Calculated minimum direct gaps for crystals that contain barium

The minimum direct gaps given here for 8 crystals that contain barium were obtained by calculation, using PBE as implemented in FLEUR. The calculations use structures that had first been relaxed with PBEsol. The mean atomic mass in the table is not a result of the calculations. It follows directly from the chemical formula.

| crystal | structure | minimum direct gap (eV) | mean atomic mass (u) |
|---|---|---|---|
| BaTe3 | P-42_1m | 0.8 | 130.0 |
| BaHfS3 | P3m1 | 1.7 | 82.4 |
| BaTi2PbO6 | Fm-3m | 1.9 | 53.6 |
| Ba2HfPbO6 | Fm-3m | 2.4 | 75.6 |
| Ba2HfO4 | I4/mmm | 3.6 | 73.9 |
| CsBaI3 | cubic perovskite | 3.8 | 130.2 |
| BaHf2PbO6 | Pmm2 | 3.8 | 79.8 |
| BaBrF | P4/nmm | 4.8 | 78.7 |

The largest minimum direct gap in the table belongs to BaBrF, at 4.8 eV. The smallest belongs to BaTe3, at 0.8 eV. The minimum direct gap does not follow the mean atomic mass in any clear way here. BaTe3 and CsBaI3 have nearly the same mean atomic mass (130.0 u and 130.2 u), but clearly different values of the minimum direct gap: 0.8 eV and 3.8 eV.

Calculations of this kind do not show whether all of these crystals can be made, and some of them exist only on paper.